Calculated density, formation energy, volume per atom and density of states near the Fermi level, crystals that contain ruthenium

Runs in VASP 6.6.1 with PBEsol gave the density, formation energy, volume per atom and density of states near the Fermi level of the 9 crystals that contain ruthenium listed in the table.

| crystal | density (g/cm³) | formation energy (eV/atom) | volume per atom (Å³) | DOS within 0.2 eV of the Fermi level (states/eV per atom) |
|---|---|---|---|---|
| Ti2Ru (antifluorite) | 6.248 | −0.07 | 17.4 | 1.482 |
| TiRu2Sn (Heusler) | 10.165 | −0.59 | 15.1 | 0.135 |
| Ni2RuSi6 (I4/mmm) | 5.260 | −0.45 | 13.6 | 0.281 |
| RhRu7 (P-6m2) | 12.615 | −0.01 | 13.3 | 0.807 |
| ZrRuB (P-62m) | 8.649 | −0.72 | 13.0 | 0.264 |
| Co2Ir2Ru (I4/mmm) | 15.980 | 0.03 | 12.5 | 1.110 |
| NiRu2 (I4/mmm) | 11.562 | 0.13 | 12.5 | 1.202 |
| Al4CoNiRu2 (R-3m) | 7.195 | −0.68 | 12.3 | 0.209 |
| TiV2RuO6 (R3) | 5.807 | −2.20 | 9.9 | 0.482 |

At the top of the range for volume per atom stood Ti2Ru with 17.4 Å³, and at the bottom stood TiV2RuO6 with 9.9 Å³. The volume per atom and the formation energy did not follow each other in any clear way here.